Calculated surface energy and mean nearest-neighbour distance for films with (010) faces

Calculated data: surface energy and mean nearest-neighbour distance of 9 films with (010) faces. Method: PET-MAD-S 1.6+D3(BJ). Program: UPET.

| crystal | crystal structure | film | surface energy (J/m²) | mean nearest-neighbour distance (Å) |
|---|---|---|---|---|
| BaGa2As2(010) | P2_1/c | 20.2 Å | 1.01 | 2.6062 |
| Zn3TeSeS(010) | Cm | 6.1 Å | 0.58 | 2.3567 |
| Si2GeN4(010) | P2_1/m | 4.4 Å | 3.04 | 1.6893 |
| Sr3P4(010) | Fdd2 | 8.6 Å | 0.73 | 2.5805 |
| Al2Ga2InAs5(010) | Cm | 8.2 Å | 0.85 | 2.4479 |
| In3AsP2(010) | Imm2 | 6.4 Å | 0.89 | 2.5476 |
| Sc2InN3(010) | Immm | 9.1 Å | 1.51 | 2.2201 |
| Lu2YN3(010) | Immm | 9.6 Å | 1.62 | 2.3118 |
| PdPtTe4(010) | P2_1/c | 10.2 Å | 0.40 | 2.6995 |

There is a tendency here. Crystals with a larger mean nearest-neighbour distance usually have a lower surface energy. Compare BaGa2As2(010) with Zn3TeSeS(010). BaGa2As2(010) has the larger mean nearest-neighbour distance (2.6062 Å against 2.3567 Å), but its surface energy is higher (1.01 J/m² against 0.58 J/m²). The mean nearest-neighbour distance of PdPtTe4(010) is 2.6995 Å, the largest here. The mean nearest-neighbour distance of Si2GeN4(010) is 1.6893 Å, the smallest here.